### Calculated defect formation energy and maximum atomic spin moment of point defects in crystals that contain barium

Every value in the table below is a calculated one: the unnamed code was used with r2SCAN to obtain the defect formation energy and maximum atomic spin moment of 13 point defects in crystals that contain barium.

\begin{tabular}{lrrrr}
\hline
crystal & crystal structure & defect & defect formation energy (eV) & max. spin moment of an atom (μB) \\
\hline
Ba2ScTaO6 & P4/mmm & Ba vacancy, cell of 29 atoms & 9.14 & 0.3 \\
Ba2LaNbO6 & C2/m & La vacancy, cell of 39 atoms & 12.43 & 0.6 \\
Ba2SrTi3O9 & Pm & Ba vacancy (site 1 of 2), cell of 29 atoms & 9.70 & 0.2 \\
BaAl2Se2S2 & Cccm & Li interstitial, cell of 43 atoms & 0.85 & 0.1 \\
Ba3FeBi2O9 & P-3m1 & O vacancy (next to 1 Fe), cell of 29 atoms & 1.48 & 3.7 \\
Ba3ZrSn2O9 & P-3m1 & Sn vacancy, cell of 44 atoms & 12.10 & 0.6 \\
KBa4Sb3O & I4/mcm & Ba interstitial, cell of 37 atoms & 1.48 & 0.1 \\
Ba2FeBiO6 & Fm-3m & H interstitial, cell of 31 atoms & -0.56 & 3.2 \\
Ba2CoO4 & Pnma & O vacancy (5-fold site), cell of 27 atoms & 2.44 & 2.9 \\
BaS2 & C2/c & Ba vacancy, cell of 23 atoms & 2.09 & 0.1 \\
Ba2TiSnO6 & Amm2 & Sn vacancy, cell of 39 atoms & 11.53 & 0.4 \\
Ba2CaWO6 & I4/m & Ca vacancy, cell of 39 atoms & 10.08 & 0.1 \\
Ba2TiPbO6 & P4mm & Ti vacancy, cell of 39 atoms & 16.11 & 0.9 \\
\hline
\end{tabular}

If you compare the defect formation energy with the maximum atomic spin moment crystal by crystal, no clear trend appears. The defect energies in this report are for neutral defects, with atoms exchanged with the pure elements.